Crystals of two elements: calculated minimum direct gaps

Using VASP 6.6.1 at the PBE0 level, we calculated the minimum direct gaps of 13 crystals of two elements. The results are tabulated below. The crystal structures were relaxed beforehand with r2SCAN. The mean atomic mass is derived from the formula alone and is included for reference.

| crystal | structure | mean atomic mass (u) | minimum direct gap (eV) |
|---|---|---|---|
| BP | zinc blende | 21 | 5.054 |
| SiC | P6_3mc | 20 | 4.908 |
| Ga2Se3 | Imm2 | 75 | 2.358 |
| Si7Sn | R3m | 39 | 1.673 |
| HgTe | zinc blende | 164 | 0.618 |
| Ga2S3 | Imm2 | 47 | 3.449 |
| WO3 | P4/ncc | 58 | 3.035 |
| SiGe | zinc blende | 50 | 3.268 |
| WS3 | P4/ncc | 70 | 2.359 |
| BaSe3 | P4/mbm | 94 | 2.401 |
| ZrO2 | Pca2_1 | 41 | 6.420 |
| Nb2S5 | C2/c | 49 | 1.613 |
| V2O5 | Pmmn | 26 | 4.333 |

As a rule, though not in every case, the mean atomic mass is lower where the minimum direct gap is larger. Compare WO3 with Si7Sn: the former has the larger minimum direct gap, at 3.035 eV against 1.673 eV, but its mean atomic mass of 58 u is higher than the 39 u of Si7Sn. The mean minimum direct gap is 4.596 eV among the 3 crystals that contain oxygen and 2.770 eV among the rest.